# Table: outward shift of the neighbours and maximum shift of a host atom for point defects in crystals that contain phosphorus

Here are the calculated outward shift of the neighbours and maximum shift of a host atom for 10 point defects in crystals that contain phosphorus, obtained with LDA in VASP.

```
crystal,crystal structure,defect,mean outward shift of neighbours (Å),max. shift of a host atom (Å)
AlB3As2P2,R3m,"Al-on-As antisite (4-fold site), cell of 32 atoms",0.078,0.080
Al5GaSb3P3,Cm,"Ga-on-P antisite (next to 2 Al and 2 Ga), cell of 24 atoms",0.012,0.146
Al4SbAs2P,R3m,"As-on-Al antisite (next to 1 As and 3 Sb), cell of 32 atoms",0.123,0.168
KSc3VP4,P-43m,"V vacancy, cell of 35 atoms",0.116,0.170
GaIn2AsP2,Imm2,"P-on-Ga antisite, cell of 30 atoms",0.017,0.187
Ga3AsP2,I-4m2,"Ga vacancy (next to 4 P), cell of 29 atoms",-0.200,0.201
GaP,zinc blende,"P vacancy, cell of 31 atoms",-0.203,0.203
In2AsP,Pmm2,"P vacancy, +1% biaxial strain in the (100) plane, cell of 31 atoms",-0.245,0.289
Al2In2As3P,R3m,"As vacancy (next to 1 Al and 3 In), cell of 31 atoms",-0.240,0.349
B2PN,R3m,"P vacancy, cell of 27 atoms",-0.233,0.404
```

Of the crystals in the table, the As-on-Al antisite in Al4SbAs2P has the largest outward shift of the neighbours, 0.123 Å, and the P vacancy in In2AsP the smallest outward shift of the neighbours, -0.245 Å. There is a tendency for the maximum shift of a host atom to be smaller in crystals whose outward shift of the neighbours is larger.

An exception is the As-on-Al antisite in Al4SbAs2P: its outward shift of the neighbours is larger than that of the Al-on-As antisite in AlB3As2P2 (0.123 Å against 0.078 Å), yet its maximum shift of a host atom is larger (0.168 Å against 0.080 Å). Likewise, the outward shift of the neighbours of the V vacancy in KSc3VP4 is larger than that of the Ga-on-P antisite in Al5GaSb3P3 (0.116 Å and 0.012 Å), yet its maximum shift of a host atom is larger, with 0.170 Å for the V vacancy in KSc3VP4 and 0.146 Å for the Ga-on-P antisite in Al5GaSb3P3.